# Table of volume per atom and minimum direct gap, crystals that contain aluminium

The table gives volume per atom and minimum direct gap of 8 crystals that contain aluminium. These are calculated values, obtained with PBE in GPAW. Unlike the other columns, mean atomic mass is not a calculated value. It is set by the formula.

```
crystal      structure  volume per atom (Å³)  minimum direct gap (eV)  mean atomic mass (u)
ScAlGaN3          P3m1                  9.94                      2.1                 30.61
TaAlO4            C2/m                 12.14                      4.4                 45.32
TaAlO4            Cmmm                 10.67                      1.9                 45.32
LaAl2BiO6          R32                 11.18                      2.7                 49.78
AlTlF4          I4/mcm                 14.66                      4.2                 51.23
ZnAl2Se4           I-4                 24.82                      2.1                 62.18
Al3Ga2InSb6         C2                 30.90                      0.4                 88.81
BaAl4PbTe8        P422                 34.52                      1.7                105.23
```

BaAl4PbTe8 has the largest volume per atom in the table, at 34.52 Å³. ScAlGaN3 has the smallest, at 9.94 Å³. Crystals with a larger volume per atom mostly have a higher mean atomic mass as well. An exception: TaAlO4 (C2/m) has a larger volume per atom than LaAl2BiO6 (12.14 Å³, 11.18 Å³), but a lower mean atomic mass (45.32 u, 49.78 u). Grouped by whether they contain oxygen: mean volume per atom is 11.33 Å³ for the 3 that do and 22.97 Å³ for those that do not.

Caveat: a calculated result does not mean the crystal can be made. Some of these crystals exist only on paper.